Calculated values of electron affinity, band gap and ionisation energy are reported here for 6 films that contain magnesium. All calculations used rev-vdW-DF2 as implemented in VASP 6.6.1. The crystal structures were relaxed with PBE beforehand.

```
crystal          crystal structure                    film  electron affinity (eV)  band gap (eV)  ionisation energy (eV)
MgTiO3(0001)                     –  9 Å, Ti at the surface                    2.49           2.10                     4.6
MgH2(001)                   rutile                  15.0 Å                    2.19           3.42                     5.6
Mg2GeSe3(11-20)              P-3m1                   3.9 Å                    3.76           2.05                     5.8
Mg2TiSnO6(0001)                  –  9 Å, Sn at the surface                    3.98           1.96                     5.9
Mg2TiGeO6(0001)                  –  9 Å, Ge at the surface                    4.09           3.38                     7.5
Mg2TiSiO6(0001)                  –  9 Å, Si at the surface                    4.09           3.39                     7.5
```

Crystals with a higher ionisation energy tend to have a larger electron affinity as well. MgH2(001) and MgTiO3(0001) do not follow this tendency. MgH2(001) has the higher ionisation energy (5.6 eV against 4.6 eV), but its electron affinity is smaller (2.19 eV against 2.49 eV).